**Crystals of three elements: shear modulus and volume per atom**

LDA calculations in SIESTA gave the shear modulus and volume per atom listed here for 7 crystals of three elements.

```
crystal   structure  shear modulus (GPa)  volume per atom (Å³)
Cu4ICl3       P-43m                11.09                 19.96
Y3BiCl12      Im-3m                16.61                 35.21
AlGaSe3         R32                33.99                 20.57
LiGa2Rh     Heusler                40.73                 13.17
TiNbMo2        C2/m                63.90                 15.62
Be5SeS4       I-4m2                69.64                 14.18
TaNbC2       P4/mmm               254.03                 10.83
```

Crystals with a larger volume per atom mostly have a lower shear modulus. Compare Y3BiCl12 and Cu4ICl3: the volume per atom of Y3BiCl12 is larger (35.21 Å³ against 19.96 Å³), but its shear modulus is higher (16.61 GPa against 11.09 GPa). Of all entries, Y3BiCl12 has the largest volume per atom (35.21 Å³) and TaNbC2 the smallest volume per atom (10.83 Å³).